Crystals of space group P2/m that contain carbon: formation energy, density and mean nearest-neighbour distance

What follows is a table of 8 crystals of space group P2/m that contain carbon, each given with its formation energy, density and mean nearest-neighbour distance. None of these figures was measured: they come from calculations with PBEsol, carried out in the unnamed code.

| crystal | formation energy (eV/atom) | density (g/cm³) | mean nearest-neighbour distance (Å) |
|---|---|---|---|
| CrMoTe2C2 | 0.72 | 7.311 | 2.155 |
| CrMoSe2C2 | 0.57 | 6.409 | 2.087 |
| CrMoC2S2 | 0.46 | 5.059 | 2.031 |
| CaZrC4 | 0.07 | 4.016 | 1.652 |
| Th3B2C3 | -0.44 | 10.141 | 2.059 |
| TaNb2C3 | -0.66 | 10.144 | 2.218 |
| TiTaNb2C4 | -0.75 | 8.947 | 2.195 |
| ZrTa2C3 | -0.79 | 11.823 | 2.237 |

Broadly speaking, density and mean nearest-neighbour distance increase together in this table. The tendency does not hold everywhere. For Th3B2C3, the density is 10.141 g/cm³, above the 7.311 g/cm³ of CrMoTe2C2, but the mean nearest-neighbour distance of Th3B2C3, 2.059 Å, is smaller than that of CrMoTe2C2, 2.155 Å. The spread in mean nearest-neighbour distance is bounded by CaZrC4, at 1.652 Å, and ZrTa2C3, at 2.237 Å.